## Calculated minimum direct gap and ionisation energy for films that contain caesium

The table lists minimum direct gap and ionisation energy for 13 films that contain caesium. All values were calculated with r2SCAN in GPAW.

| crystal | crystal structure | film | minimum direct gap (eV) | ionisation energy (eV) |
|---|---|---|---|---|
| CsSbF6(11-20) | R-3 | 7.6 Å | 6.774 | 10.0 |
| CsAsF6(11-20) | R-3 | 7.4 Å | 6.660 | 9.7 |
| CsReO4(001) | I4_1/amd | 14.7 Å | 4.550 | 7.7 |
| CsI(001) | – | 12 Å, Cs at the surface | 4.544 | 5.7 |
| Cs2NaInCl6(110) | Fm-3m | 14.8 Å | 3.482 | 7.2 |
| CsH(110) | CsCl type | 10.5 Å | 3.294 | 3.0 |
| CsICl2(10-10) | R-3m | 7.2 Å | 2.516 | 6.2 |
| Cs2Se(001) | Pnma | 21.4 Å | 2.155 | 2.9 |
| Cs2TeI6(111) | Fm-3m | 20.1 Å | 1.702 | 6.0 |
| Cs2PtBr6(110) | Fm-3m | 15.6 Å | 1.557 | 6.6 |
| Cs2Te3(110) | Cmc2_1 | 6.9 Å | 1.380 | 4.1 |
| Cs2PdI6(100) | I4/mmm | 17.7 Å | 0.666 | 6.2 |
| CsNa2Bi(110) | Heusler | 5.7 Å | 0.371 | 2.1 |

The ionisation energy follows the minimum direct gap in most cases. A larger minimum direct gap tends to mean a higher ionisation energy. An example that breaks the trend is CsH(110), whose minimum direct gap of 3.294 eV is larger than the 0.666 eV of Cs2PdI6(100), but whose ionisation energy of 3.0 eV is lower than the 6.2 eV of Cs2PdI6(100). CsSbF6(11-20) has the highest ionisation energy in the table, 10.0 eV. CsNa2Bi(110) has the lowest ionisation energy, 2.1 eV.